**Computed values for crystals that contain tellurium: minimum direct gaps**

The table covers 10 crystals that contain tellurium. Its columns give the minimum direct gaps, as calculated with rSCAN in GPAW. Structure relaxation was done earlier, with PBEsol. The mean atomic mass was not computed in the calculations. It is derived from the formula.

\begin{tabular}{lrr}
\hline
crystal & minimum direct gap (eV) & mean atomic mass (u) \\
\hline
BeTe (wurtzite) & 3.23 & 68 \\
LiY3TeSeS3 (P-6) & 1.92 & 64 \\
Y3CuTeSeS3 (P-6) & 1.86 & 70 \\
Zn4TeSe2S (Pm) & 1.31 & 72 \\
Ga2HgTe4 (I-4) & 1.21 & 121 \\
CdTe (zinc blende) & 1.19 & 120 \\
In2HgTe4 (I-4) & 0.94 & 134 \\
HgTe (P3\_221) & 0.78 & 164 \\
GaInCu2Te4 (I-4) & 0.63 & 103 \\
ZnHgTeSe (P3m1) & 0.27 & 118 \\
\hline
\end{tabular}

Among these crystals, the minimum direct gap is largest for BeTe and smallest for ZnHgTeSe. The values are 3.23 eV and 0.27 eV. The table shows a tendency. The higher the mean atomic mass, the smaller the minimum direct gap, in most cases.

Compare Ga2HgTe4 and GaInCu2Te4. The mean atomic mass is 121 u for Ga2HgTe4 and 103 u for GaInCu2Te4. The minimum direct gap is 1.21 eV for Ga2HgTe4 and 0.63 eV for GaInCu2Te4. So Ga2HgTe4 has the higher mean atomic mass but the larger minimum direct gap. In2HgTe4 is another exception. Its mean atomic mass of 134 u is higher than that of ZnHgTeSe (118 u), yet its minimum direct gap of 0.94 eV is larger than the 0.27 eV of ZnHgTeSe. The table holds 4 crystals that contain mercury. The mean minimum direct gap is 0.80 eV for these and 1.69 eV for the rest.